## Computed defect formation energy and density of states near the Fermi level for point defects in crystals that contain titanium

We calculate the defect formation energy and density of states near the Fermi level of 8 point defects in crystals that contain titanium with PBEsol, using GPAW 26.7.0, and collect the results in the table below.

| crystal | crystal structure | defect | defect formation energy (eV) | DOS within 0.4 eV of the Fermi level (states/eV per atom) |
|---|---|---|---|---|
| ZrTiN2 | P4/mmm | N vacancy (next to 2 Ti and 4 Zr), cell of 31 atoms | 3.38 | 0.422 |
| HfTiGa4 | I-4m2 | Hf vacancy, cell of 23 atoms | 2.08 | 0.381 |
| Ti2Al12WMo | I4/mmm | Al vacancy (next to 8 Al and 4 Ti), cell of 31 atoms | 1.96 | 0.399 |
| Ti3Al8Mo | Imm2 | Al vacancy (site 6 of 8), cell of 23 atoms | 1.81 | 0.589 |
| HfTiSi4 | F222 | Ti-on-Si antisite (10-fold site), cell of 36 atoms | 1.06 | 0.412 |
| Ti2TaNbSi8 | Cm | Si vacancy (site 3 of 6), cell of 23 atoms | 0.64 | 0.306 |
| Ti2TaAl5 | P4/mmm | Ta-on-Ti antisite (next to 12 Al), cell of 32 atoms | 0.62 | 0.503 |
| TiPt7Si8 | Pm | Ti-on-Pt antisite (site 3 of 7), cell of 32 atoms | 0.41 | 0.365 |

Across the table, the density of states near the Fermi level does not follow the defect formation energy in any clear way. The density of states near the Fermi level ranges from 0.306 states/eV per atom for the Si vacancy in Ti2TaNbSi8 to 0.589 states/eV per atom for the Al vacancy in Ti3Al8Mo. The 3 crystals that contain aluminium have a mean density of states near the Fermi level of 0.497 states/eV per atom, and the others one of 0.377 states/eV per atom. The energies given here are for neutral defects, with the pure elements as the source and sink of atoms.